For 6 crystals with the rock-salt structure that contain bromine I computed the band gap and lattice parameter a using r2SCAN as implemented in the unnamed code. The values are collected below. Mean atomic masses follow from the formulas and are given here only for comparison.

| crystal | band gap (eV) | mean atomic mass (u) | a (Å) |
|---|---|---|---|
| AuBr | 0.000 | 138.44 | 5.750 |
| AgBr | 1.293 | 93.89 | 5.785 |
| TlBr | 2.509 | 142.14 | 6.685 |
| RbBr | 4.888 | 82.69 | 6.926 |
| NaBr | 4.984 | 51.45 | 5.948 |
| LiBr | 5.873 | 43.42 | 5.480 |

There is a tendency for the mean atomic mass to be lower in crystals whose band gap is larger, but it does not hold for every pair. TlBr does not fit this: its band gap is larger than that of AuBr (2.509 eV against 0.000 eV), yet its mean atomic mass is higher (142.14 u against 138.44 u). In this set the band gap is smallest for AuBr (0.000 eV) and largest for LiBr (5.873 eV).